The table below lists the change in volume per atom and substitution energy of 11 point defects in crystals that contain gallium, calculated with MACE-MPA-0 in MACE.

| crystal | crystal structure | defect | change in volume (%) | substitution energy (eV) |
|---|---|---|---|---|
| GaAs | zinc blende | Fe-doped, cell of 32 atoms | -0.76 | 1.480 |
| MgGa2O4 | Imma | In-doped, cell of 56 atoms | 1.49 | 1.048 |
| Ga2Cu | P4/mmm | Ni-doped, cell of 24 atoms | -0.81 | -0.679 |
| GaCo3 | P6_3/mmc | Ge-doped, cell of 24 atoms | -0.13 | 0.047 |
| GaAlP2 | P3m1 | Hg-doped, cell of 36 atoms | 1.69 | 1.797 |
| GaN | wurtzite | S-doped, −0.75% biaxial strain in the (0001) plane, cell of 36 atoms | 1.59 | 1.986 |
| GaAlN2 | Pmc2_1 | B-doped, cell of 32 atoms | -3.86 | 0.581 |
| Al2GaN3 | P3m1 | Hg-doped, cell of 48 atoms | 1.69 | 6.723 |
| AlGaPN | P3m1 | C-doped, cell of 36 atoms | -0.10 | 2.177 |
| Ga2Mo2C | P6_3/mmc | Ge-doped, cell of 40 atoms | -0.20 | -0.009 |
| GaB5As6 | Cm | Se-doped, cell of 36 atoms | 0.59 | 0.271 |

The substitution energy and the change in volume per atom broadly follow each other in this table: where one is higher, the other is mostly larger. Compare Fe-doped GaAs and Se-doped GaB5As6: Fe-doped GaAs has a higher substitution energy, 1.480 eV against 0.271 eV, and still its change in volume per atom of -0.76 % is smaller than the 0.59 % of Se-doped GaB5As6. For the defect energies, the defects are taken as neutral and the atoms are exchanged with the pure elements.